The table below lists the minimum optical phonon frequency and lattice parameter a of 8 crystals of space group P2/m that contain iodine, all calculated with MACE-MPA-0+D3(BJ) in MACE.

```
crystal    min. optical phonon at Γ (cm⁻¹)  a (Å)
CuSbI4                                 -64  6.832
InCuI2Br2                              -47  6.406
GaCuI4                                  21  6.637
InAgI2Br2                               32  6.455
CdPbI4                                  33  6.801
MgZnI4                                  43  6.734
MnPbI2Cl2                               47  6.531
LiInI2Br2                               57  6.523
```

Looking at the lattice parameter a, the values span from 6.406 Å for InCuI2Br2 to 6.832 Å for CuSbI4. We could not find any clear connection between the minimum optical phonon frequency and the lattice parameter a in these crystals. Taken as a group, the 3 crystals that contain indium have a mean lattice parameter a of 6.461 Å, the others one of 6.707 Å.

Where the table gives a negative phonon frequency, the value is really imaginary, and this tells us that the structure as written is not stable. Whether all of these crystals can be made is not something these calculations can answer, and some of them exist only on paper.